A table of transverse speed of sound, formation energy and minimum direct gap for crystals of two elements

Listed in the table are the transverse speed of sound, formation energy and minimum direct gap of 12 crystals of two elements, computed with r2SCAN using the unnamed code.

```
crystal              transverse speed of sound (km/s)  formation energy (eV/atom)  minimum direct gap (eV)
Ga2S3 (R-3c)                                      2.8                      −0.656                     1.25
Al2Ru (Fddd)                                      4.3                      −0.773                     1.34
Al2Se3 (Immm)                                     3.1                      −0.834                     1.54
WO3 (P6/mmm)                                      4.4                      −2.266                     1.75
WO3 (ReO3 type)                                   4.4                      −2.268                     2.03
SnO2 (Pbcn)                                       3.6                      −1.853                     2.08
TiO2 (P4_2/mnm)                                   5.3                      −3.318                     2.22
Ta2O5 (Pmmn)                                      2.9                      −3.075                     3.51
Ga2O3 (R-3c)                                      4.0                      −2.070                     3.81
GeO2 (P3_221)                                     2.5                      −1.760                     4.27
Be2C (antifluorite)                               9.9                      −0.328                     4.65
SiO2 (I-42d)                                      3.8                      −3.021                     6.57
```

The transverse speed of sound ranges from 2.5 km/s for GeO2 up to 9.9 km/s for Be2C. In this table the formation energy and the transverse speed of sound show no clear relation to each other.